**Lattice parameters c across a set of crystals of space group I4/m that contain oxygen**

The table summarizes r2SCAN+rVV10 results from the unnamed code for the lattice parameters c of 12 crystals of space group I4/m that contain oxygen. Note on the columns: the mean atomic mass is derived from the formula, not from the calculations.

| crystal | c (Å) | mean atomic mass (u) |
|---|---|---|
| Ca2ScVO6 | 7.839 | 27 |
| CaWPb2O6 | 8.384 | 73 |
| Ba2CaWO6 | 8.410 | 59 |
| Sr2TiSnO6 | 8.009 | 44 |
| Ca2ZrTiO6 | 7.998 | 32 |
| CuPb2TeO6 | 8.763 | 70 |
| Sr2MgMoO6 | 7.936 | 39 |
| ZrTiPb2O6 | 8.123 | 65 |
| MgMoPb2O6 | 8.016 | 63 |
| Mg2ZrTiO6 | 7.728 | 28 |
| Sr2ZrTiO6 | 8.090 | 41 |
| Sr2CuTeO6 | 8.496 | 46 |

The lattice parameter c and the mean atomic mass tend to rise together, with a larger lattice parameter c generally accompanied by a higher mean atomic mass. Sr2CuTeO6 does not fit this tendency: its lattice parameter c is larger than that of ZrTiPb2O6 (8.496 Å against 8.123 Å), yet its mean atomic mass is lower (46 u against 65 u). The lattice parameter c of ZrTiPb2O6, 8.123 Å, is close to that of Sr2ZrTiO6, 8.090 Å. Their mean atomic mass values, however, are clearly apart (65 u for ZrTiPb2O6 and 41 u for Sr2ZrTiO6).